**Band gaps of crystals of space group Amm2**

The entries in the table are the band gaps of 8 crystals of space group Amm2, computed with LDA in GPAW. Before these calculations, the structures were relaxed with a different method, PBEsol. The column with the mean atomic mass is taken from the formula of each crystal rather than computed.

<table>
<tr><th>crystal</th><th>mean atomic mass (u)</th><th>band gap (eV)</th></tr>
<tr><td>Ti2TaNiPd2Ge3</td><td>85</td><td>0.0</td></tr>
<tr><td>TiTaCo12W2</td><td>81</td><td>0.0</td></tr>
<tr><td>LaNbPb2O6</td><td>74</td><td>2.4</td></tr>
<tr><td>KLaHf2O6</td><td>63</td><td>3.4</td></tr>
<tr><td>BaZr2SnO6</td><td>53</td><td>3.1</td></tr>
<tr><td>KLaZr2O6</td><td>46</td><td>3.2</td></tr>
<tr><td>KLaTi2O6</td><td>37</td><td>1.8</td></tr>
<tr><td>RbB3C5</td><td>20</td><td>0.0</td></tr>
</table>

If the crystals are sorted by mean atomic mass, their band gap shows no clear pattern.

Compared with measurements, LDA usually underestimates band gaps.